The table below lists the defect formation energy, maximum shift of a host atom and outward shift of the neighbours of 17 point defects in crystals that contain zinc, all of which were calculated with MACE-MPA-0 in MACE.

\begin{tabular}{lrrrrr}
\hline
crystal & crystal structure & defect & defect formation energy (eV) & max. shift of a host atom (Å) & mean outward shift of neighbours (Å) \\
\hline
ZnAl4CdO8 & F-43m & O vacancy (next to 3 Al and 1 Zn), cell of 27 atoms & 6.503 & 0.6 & -0.1 \\
MgZnSn2O6 & R3 & O vacancy (site 1 of 2), cell of 39 atoms & 4.302 & 0.2 & 0.1 \\
Zn4CdO5 & R3m & O vacancy (site 2 of 5), cell of 29 atoms & 3.858 & 0.5 & -0.2 \\
Zn3CdO4 & Cm & Cd vacancy (site 2 of 2), cell of 31 atoms & 3.733 & 0.2 & 0.1 \\
Sc2ZnSiO6 & P2\_1/c & Zn vacancy, cell of 39 atoms & 3.514 & 0.3 & 0.1 \\
MgZn2CdO4 & Pm & Cd-on-Mg antisite, cell of 32 atoms & 3.229 & 0.2 & 0.2 \\
ZnCd5O6 & P-3m1 & Cd vacancy (site 1 of 3), cell of 35 atoms & 3.020 & 0.2 & 0.2 \\
MgZn3Te4 & P-43m & Mg vacancy, cell of 31 atoms & 2.475 & 0.2 & -0.2 \\
Zn3Cd3Se2S4 & P3m1 & Se vacancy (next to 3 Cd and 1 Zn), cell of 35 atoms & 2.022 & 0.6 & -0.3 \\
ZrZnNi4 & F-43m & Ni vacancy, cell of 23 atoms & 1.536 & 0.1 & -0.1 \\
Zn2Al5 & C2/m & Al vacancy (next to 10 Al and 2 Zn), cell of 34 atoms & 0.550 & 0.1 & 0.0 \\
Zn4TeSe3 & P-43m & Te-on-Se antisite, cell of 32 atoms & 0.479 & 0.1 & 0.1 \\
Zn2TeSe & R3m & Te-on-Se antisite, cell of 28 atoms & 0.409 & 0.1 & 0.1 \\
ZnAl6Pd & Pmmm & Pd-on-Al antisite (site 3 of 3), cell of 32 atoms & -1.364 & 0.0 & 0.0 \\
MgZn2O3 & P31m & Mg-on-Zn antisite (site 2 of 2), cell of 36 atoms & -2.366 & 0.0 & 0.0 \\
MgZnO2 & C2/m & Mg-on-Zn antisite, cell of 32 atoms & -2.788 & 0.0 & 0.0 \\
Zn2Al3GaO8 & Cm & Al-on-Zn antisite (site 1 of 2), cell of 28 atoms & -3.043 & 0.2 & -0.2 \\
\hline
\end{tabular}

- The highest defect formation energy in the table belongs to the O vacancy in ZnAl4CdO8 (6.503 eV), and the lowest to the Al-on-Zn antisite in Zn2Al3GaO8 (-3.043 eV).
- Looking across the table, the maximum shift of a host atom and the defect formation energy mostly move together, so that a larger maximum shift of a host atom usually comes with a higher defect formation energy.
- This tendency does not hold everywhere. The Se vacancy in Zn3Cd3Se2S4 has a larger maximum shift of a host atom than the O vacancy in MgZnSn2O6 (0.6 Å against 0.2 Å), yet its defect formation energy of 2.022 eV is lower than the 4.302 eV of the O vacancy in MgZnSn2O6.
- With a maximum shift of a host atom of 0.2 Å against 0.1 Å for the Ni vacancy in ZrZnNi4, the Al-on-Zn antisite in Zn2Al3GaO8 too has the larger maximum shift of a host atom of its pair, and yet its defect formation energy, at -3.043 eV, is lower than the 1.536 eV found for the Ni vacancy in ZrZnNi4.
- The 6 crystals that contain cadmium have a mean defect formation energy of 3.728 eV, against 0.337 eV for the remaining ones.

All defects considered here are neutral, with energies given for atoms exchanged with the pure elements.